**Maximum atomic spin moment and gap between filled and empty levels for a set of point defects in crystals that contain aluminium**

Here are 7 point defects in crystals that contain aluminium with their maximum atomic spin moment and gap between filled and empty levels. None of these numbers were measured. They come from r2SCAN+D3(BJ) calculations run in the unnamed plane-wave code. A separate method, PBEsol, was used earlier to relax the crystal structures.

| crystal | crystal structure | defect | max. spin moment of an atom (μB) | gap between filled and empty levels (eV) |
|---|---|---|---|---|
| Al3GaO6 | Cm | N-doped, cell of 30 atoms | 0.61 | 2.070 |
| Ga3AlN4 | Cm | Ga vacancy (site 2 of 3), cell of 31 atoms | 0.56 | 0.647 |
| ScAl3O6 | Cm | Al vacancy (site 2 of 3), cell of 29 atoms | 0.62 | 0.031 |
| ScAlN2 | Pmmm | Sc vacancy, +1.6% biaxial strain in the (100) plane, cell of 63 atoms | 0.21 | 0.000 |
| AlGa4As5 | R3m | As vacancy (site 4 of 5), cell of 39 atoms | 0.07 | 0.000 |
| AlN | wurtzite | N vacancy, +1% biaxial strain in the (0001) plane, cell of 35 atoms | 0.03 | 0.000 |
| Sc3AlO6 | R3 | F interstitial, cell of 41 atoms | 0.15 | 0.000 |

The Al vacancy in ScAl3O6 has the largest maximum atomic spin moment in the table, at 0.62 μB. The N vacancy in AlN has the smallest, at 0.03 μB. The gap between filled and empty levels and the maximum atomic spin moment tend to rise together. Where the gap between filled and empty levels is larger, the maximum atomic spin moment is usually larger too. The tendency does not hold for N-doped Al3GaO6 and the Al vacancy in ScAl3O6. With 2.070 eV against 0.031 eV, N-doped Al3GaO6 has the larger gap between filled and empty levels, but with 0.61 μB against 0.62 μB, its maximum atomic spin moment is smaller. On average, the maximum atomic spin moment is 0.46 μB for the 3 crystals that contain oxygen, and 0.22 μB for the others.